Table of band gaps for crystals of space group I4_1/amd that contain oxygen

This table holds calculated band gaps for 12 crystals of space group I4_1/amd that contain oxygen, obtained with HSE06@PBE in GPAW. All structures had first been relaxed with PBEsol. Unlike the other columns, the mean atomic mass was fixed by the formula alone.

| crystal | mean atomic mass (u) | band gap (eV) |
|---|---|---|
| LiYO2 | 32.0 | 6.038 |
| BSbO4 | 32.8 | 3.415 |
| ZrO2 | 41.1 | 5.890 |
| TaBO4 | 42.6 | 5.615 |
| HfSiO4 | 45.1 | 7.417 |
| TaAlO4 | 45.3 | 5.853 |
| NaReO4 | 45.5 | 5.626 |
| TaGaO4 | 52.4 | 5.737 |
| LiLuO2 | 53.5 | 6.446 |
| TaInO4 | 60.0 | 4.266 |
| CsReO4 | 63.9 | 5.852 |
| HfO2 | 70.2 | 6.286 |

In this set, the mean atomic mass did not follow the band gap in any recognisable pattern.